### Volume per atom and density for a set of crystals of space group P3m1

The following 12 crystals of space group P3m1 were calculated with PBE in VASP 6.6.1, and the table gives their volume per atom and density. Mean atomic masses follow from the formula of each crystal and are not results of the calculations.

```
crystal    volume per atom (Å³)  mean atomic mass (u)  density (g/cm³)
BC5                         6.0                    12              3.3
SiB5                        8.3                    14              2.8
TaZnAl2N4                  11.9                    45              6.2
AlRuN                      12.1                    47              6.5
Al2BAs3                    20.4                    48              3.9
Ga2AsP                     22.3                    61              4.6
Ga3As2P                    22.8                    65              4.7
GaIn2P3                    24.6                    65              4.4
Ta2AlN3                    12.5                    72              9.6
Cd3Se2S                    28.6                    88              5.1
Cd3Te2Se                   34.1                   112              5.5
HfMoTe6                    31.1                   130              6.9
```

There is a tendency for the mean atomic mass to be higher in crystals whose volume per atom is larger, with some exceptions. Ga2AsP and Ta2AlN3 do not follow this tendency. Ga2AsP has the larger volume per atom (22.3 Å³ against 12.5 Å³), but its mean atomic mass (61 u) is lower than that of Ta2AlN3 (72 u). Cd3Te2Se has the largest volume per atom in this set (34.1 Å³). The smallest value is that of BC5 (6.0 Å³). Splitting the table by whether the crystals contain boron gives mean volumes per atom of 11.6 Å³ for those 3 crystals and 22.2 Å³ for the others.